## Films that contain aluminium, calculated band gap, electron affinity and ionisation energy

Below are the band gap, electron affinity and ionisation energy of 9 films that contain aluminium, as calculated using PBE+D3 in VASP. Structural relaxation was carried out separately, with PBEsol, prior to these calculations.

| crystal | crystal structure | film | band gap (eV) | electron affinity (eV) | ionisation energy (eV) |
|---|---|---|---|---|---|
| Al2O3(100) | C2/m | 5.7 Å | 4.247 | 2.73 | 6.981 |
| GaAlN2(11-20) | P3m1 | 7.9 Å | 2.152 | 3.53 | 5.685 |
| Al3As2P(11-20) | P3m1 | 4.0 Å | 2.001 | 3.74 | 5.744 |
| AlAgS2(11-20) | P3m1 | 15.7 Å | 1.606 | 4.14 | 5.751 |
| AlGaInN3(100) | P2_1 | 14.7 Å | 1.472 | 4.03 | 5.505 |
| AlIn2Sb2As(11-20) | P3m1 | 8.9 Å | 0.898 | 3.89 | 4.789 |
| AlBP2(11-20) | R3m | 7.0 Å | 0.800 | 4.57 | 5.374 |
| Al4GaAs5(100) | I-4 | 18.0 Å | 0.657 | 4.29 | 4.950 |
| AlGaInSb3(100) | Imm2 | 8.9 Å | 0.640 | 3.95 | 4.588 |

The largest band gap belongs to Al2O3(100) (4.247 eV) and the smallest to AlGaInSb3(100) (0.640 eV). A higher ionisation energy tends to go with a larger band gap, although not in every case. Compare AlAgS2(11-20) with GaAlN2(11-20): ionisation energy 5.751 eV against 5.685 eV, band gap 1.606 eV against 2.152 eV. Here the higher ionisation energy comes with a smaller band gap, contrary to the tendency.